Computed band gap, mean nearest-neighbour distance and density for crystals of space group Fd-3m that contain oxygen

Below are the calculated band gap, mean nearest-neighbour distance and density of 7 crystals of space group Fd-3m that contain oxygen. All values come from PBEsol calculations in Quantum ESPRESSO 7.5.

```
crystal   band gap (eV)  mean nearest-neighbour distance (Å)  density (g/cm³)
La2Zr2O7           3.87                               2.1590            6.134
Cd2Os2O7           0.00                               1.9948            9.134
AuO2               0.00                               2.0981            7.864
La2Ti2O7           2.90                               2.0548            5.781
La2Hf2O7           4.34                               2.1480            8.071
Ta2Hg2O7           0.55                               2.0528           10.127
MoO2               0.00                               2.0335            6.361
```

Along La2Ti2O7 2.90 eV, La2Zr2O7 3.87 eV, La2Hf2O7 4.34 eV, where a single element moves down its group, the band gap grows at each step. In general, the mean nearest-neighbour distance is larger where the band gap is larger. Ta2Hg2O7 and AuO2 run against this tendency. The band gap is 0.55 eV for Ta2Hg2O7 and 0.00 eV for AuO2, but the mean nearest-neighbour distance of Ta2Hg2O7, 2.0528 Å, is smaller than that of AuO2, 2.0981 Å.